Here are formation energy, volume per atom and density for 9 crystals that contain boron. None of these are measured. They were calculated with PBE+D3(BJ) in VASP 6.6.1.

| crystal | formation energy (eV/atom) | volume per atom (Å³) | density (g/cm³) |
|---|---|---|---|
| InB6Sb7 (Fmm2) | 0.889 | 22.57 | 5.4 |
| ScB2N3 (Cm) | −1.051 | 8.50 | 3.5 |
| ScAl2BN4 (Cm) | −1.263 | 9.07 | 3.8 |
| InB7N8 (P-6m2) | 0.129 | 10.76 | 2.9 |
| ScB7P8 (P-6m2) | 0.274 | 15.78 | 2.4 |
| InB5P6 (Amm2) | 0.293 | 16.78 | 2.9 |
| GaB5As2N4 (Amm2) | −0.019 | 12.51 | 3.6 |
| InBP2 (R3) | 0.242 | 19.61 | 4.0 |
| InB2N3 (Cm) | −0.363 | 10.69 | 4.6 |

Volume per atom and formation energy tend to go together. Where the volume per atom is larger, the formation energy is usually higher too. ScAl2BN4 and ScB2N3 are one exception. The volume per atom of ScAl2BN4 is larger (9.07 Å³ against 8.50 Å³). But its formation energy is lower (−1.263 eV/atom against −1.051 eV/atom). The volume per atom ranges from 8.50 Å³ for ScB2N3 to 22.57 Å³ for InB6Sb7. 5 crystals here contain nitrogen. Their mean volume per atom is 10.31 Å³. For the others, it is 18.68 Å³.